Density, lattice parameter a, density of states near the Fermi level and formation energy for a set of crystals with the rock-salt structure

The table lists 8 crystals with the rock-salt structure. For each one it gives the density, lattice parameter a, density of states near the Fermi level and formation energy. All values were calculated with revTPSS in VASP.

\begin{tabular}{lrrrr}
\hline
crystal & density (g/cm³) & a (Å) & DOS within 0.2 eV of the Fermi level (states/eV per atom) & formation energy (eV/atom) \\
\hline
AlSb & 5.36 & 5.6905 & 0.554 & 0.038 \\
SnSb & 7.06 & 6.0938 & 0.438 & -0.055 \\
SnP & 5.86 & 5.5364 & 0.321 & -0.085 \\
SnAs & 6.85 & 5.7257 & 0.322 & -0.139 \\
CdSe & 6.95 & 5.6768 & 0.270 & -0.493 \\
NbN & 8.09 & 4.4434 & 0.503 & -0.908 \\
PaN & 13.60 & 4.9277 & 0.590 & -1.728 \\
TiN & 5.39 & 4.2394 & 0.410 & -1.828 \\
\hline
\end{tabular}

The lattice parameter a ranges from 4.2394 Å for TiN up to 6.0938 Å for SnSb. Crystals with a higher formation energy mostly have a larger lattice parameter a as well. The rule is not strict, though. The tendency does not hold for AlSb and SnSb. With 0.038 eV/atom against -0.055 eV/atom, AlSb has the higher formation energy, but with 5.6905 Å against 6.0938 Å, its lattice parameter a is smaller. 3 crystals in the table contain nitrogen. Their mean lattice parameter a is 4.5368 Å. For the rest, it is 5.7446 Å. Look at SnP 5.5364 Å, SnAs 5.7257 Å, SnSb 6.0938 Å. Only one element changes, down a single group, and the lattice parameter a goes up every time.